# Table of minimum optical phonon frequency, maximum zone-centre phonon frequency without LO shift, band gap and volume per atom for crystals of two elements

Each of the 6 crystals of two elements in the table was calculated with revPBE+D3(BJ) in CP2K 2026.2, and the columns give the minimum optical phonon frequency, maximum zone-centre phonon frequency without LO shift, band gap and volume per atom that came out.

```
crystal  structure  min. optical phonon at Γ (cm⁻¹)  max. phonon at Γ, no LO shift (cm⁻¹)  band gap (eV)  volume per atom (Å³)
SiO2        rutile                              286                                962.47           5.36                   7.8
As2S3         C2/m                               73                                344.72           0.61                  19.4
In2S3         R-3c                               56                                353.08           0.52                  21.9
SiS2        rutile                             -118                                530.59           0.00                  16.5
HgS         P3_221                               35                                312.47           0.91                  22.9
SiSe2       rutile                              -86                                388.96           0.00                  20.4
```

If you compare two crystals from the table, the one with the higher minimum optical phonon frequency usually also has the larger band gap. Compare As2S3 with HgS. Although As2S3 has a higher minimum optical phonon frequency (73 cm⁻¹ versus 35 cm⁻¹), its band gap is smaller (0.61 eV versus 0.91 eV). SiO2 has the highest minimum optical phonon frequency in the table, at 286 cm⁻¹, and SiS2 has the lowest minimum optical phonon frequency, at -118 cm⁻¹. The series SiO2 286 cm⁻¹, SiS2 -118 cm⁻¹, SiSe2 -86 cm⁻¹ replaces one element by the one below it in its group, yet the minimum optical phonon frequency goes up at some steps and down at others.

Keep in mind that revPBE+D3(BJ) tends to give band gaps below the measured values. Negative values in the phonon frequency column are imaginary frequencies. Their presence shows that the structure, in the form given here, is not stable.